## Crystals of two elements: density of states near the Fermi level, density and mean nearest-neighbour distance

For 8 crystals of two elements, the density of states near the Fermi level, density and mean nearest-neighbour distance were calculated with GFN1-xTB in tblite 0.8.0. The values are given below. The column of mean atomic mass was obtained from the formula alone.

```
crystal           DOS within 0.2 eV of the Fermi level (states/eV per atom)  mean atomic mass (u)  density (g/cm³)  mean nearest-neighbour distance (Å)
CuCl2 (fluorite)                                                      2.672                  44.8              3.9                                 2.64
CuI2 (P4/mmm)                                                         0.470                 105.8              4.7                                 2.60
Ti2S (P6_3/mmc)                                                       2.942                  42.6              4.2                                 2.52
Ge9Pb (Cm)                                                            0.043                  86.1              5.6                                 2.52
GeC (NiAs type)                                                       0.304                  42.3              6.3                                 2.23
Ge3C (P2_1/m)                                                         0.266                  57.5              5.1                                 2.14
Ti4O5 (I4/m)                                                          1.949                  30.2              5.0                                 2.04
TiO (Pm-3m)                                                           1.986                  31.9              4.8                                 2.02
```

A tendency is seen for the density of states near the Fermi level to be lower in crystals whose density is higher. An exception is Ti2S: its density is higher than that of CuCl2 (4.2 g/cm³ against 3.9 g/cm³), yet its density of states near the Fermi level is higher (2.942 states/eV per atom against 2.672 states/eV per atom). A mean density of states near the Fermi level of 0.204 states/eV per atom is found for the 3 crystals that contain germanium, against 2.004 states/eV per atom for the rest.